# Calculated values of density and mean nearest-neighbour distance for a set of crystals that contain arsenic

We ran MACE-MPA-0 calculations in MACE 0.3.16 for 9 crystals that contain arsenic, and the table shows the resulting density and mean nearest-neighbour distance. Keep in mind that the mean atomic mass comes from the chemical formula, not from the calculations.

```json
[
  {"crystal": "CaLi2ZrAs4", "structure": "P4mm", "density (g/cm³)": 4.81, "mean nearest-neighbour distance (Å)": 2.70, "mean atomic mass (u)": 55.6},
  {"crystal": "B4Sb2AsP", "structure": "P-42m", "density (g/cm³)": 5.27, "mean nearest-neighbour distance (Å)": 2.09, "mean atomic mass (u)": 49.1},
  {"crystal": "AlGaInAs3", "structure": "P3m1", "density (g/cm³)": 4.72, "mean nearest-neighbour distance (Å)": 2.51, "mean atomic mass (u)": 72.7},
  {"crystal": "Ga6SbAs3PN", "structure": "Cm", "density (g/cm³)": 5.14, "mean nearest-neighbour distance (Å)": 2.32, "mean atomic mass (u)": 67.5},
  {"crystal": "AlGaIn2SbAs3", "structure": "Cm", "density (g/cm³)": 4.98, "mean nearest-neighbour distance (Å)": 2.58, "mean atomic mass (u)": 84.1},
  {"crystal": "Ba2SbAsO6", "structure": "P4/mmm", "density (g/cm³)": 6.35, "mean nearest-neighbour distance (Å)": 2.21, "mean atomic mass (u)": 56.7},
  {"crystal": "WAsO4", "structure": "I4_1/a", "density (g/cm³)": 8.17, "mean nearest-neighbour distance (Å)": 2.01, "mean atomic mass (u)": 53.8},
  {"crystal": "B4As3N", "structure": "R3m", "density (g/cm³)": 4.79, "mean nearest-neighbour distance (Å)": 1.90, "mean atomic mass (u)": 35.3},
  {"crystal": "AlGa3AsP3", "structure": "Amm2", "density (g/cm³)": 3.91, "mean nearest-neighbour distance (Å)": 2.39, "mean atomic mass (u)": 50.5}
]
```

As a rule of thumb for this set, the larger the mean nearest-neighbour distance, the higher the mean atomic mass, with some exceptions. The trend does not hold for CaLi2ZrAs4 and AlGaInAs3. CaLi2ZrAs4 has a larger mean nearest-neighbour distance than AlGaInAs3 (2.70 Å and 2.51 Å). Its mean atomic mass of 55.6 u is still lower than the 72.7 u of AlGaInAs3. If you sort by mean nearest-neighbour distance, CaLi2ZrAs4 comes out on top with 2.70 Å, while B4As3N sits at the bottom with 1.90 Å.

Calculations of this kind do not show whether all of these crystals can actually be made, and some of them exist only on paper.